Calculations with PBE in the unnamed code give the electron affinity, surface energy and minimum direct gap of the 6 films with (11-20) faces that contain nitrogen collected in the table.

| crystal | crystal structure | film | electron affinity (eV) | surface energy (J/m²) | minimum direct gap (eV) |
|---|---|---|---|---|---|
| In5As4N(11-20) | R3m | 8.5 Å | 4.42 | 0.3 | 0.6 |
| GaInAsN(11-20) | R3m | 3.8 Å | 3.74 | 0.4 | 1.8 |
| Al5P3N2(11-20) | R3m | 7.2 Å | 3.86 | 0.4 | 1.6 |
| MgGeN2(11-20) | P3m1 | 8.1 Å | 4.17 | 1.1 | 0.8 |
| ScInN2(11-20) | P3m1 | 3.6 Å | 2.96 | 1.3 | 1.7 |
| LaY4N5(11-20) | R-3m | 3.5 Å | 1.82 | 1.3 | 0.8 |

The largest electron affinity in the table belongs to In5As4N(11-20), at 4.42 eV, and the smallest to LaY4N5(11-20), at 1.82 eV. Crystals with a higher surface energy mostly have a smaller electron affinity. Compare MgGeN2(11-20) with GaInAsN(11-20). The surface energy of MgGeN2(11-20) is 1.1 J/m², that of GaInAsN(11-20) 0.4 J/m², and yet the electron affinity of MgGeN2(11-20) (4.17 eV) is larger than that of GaInAsN(11-20) (3.74 eV).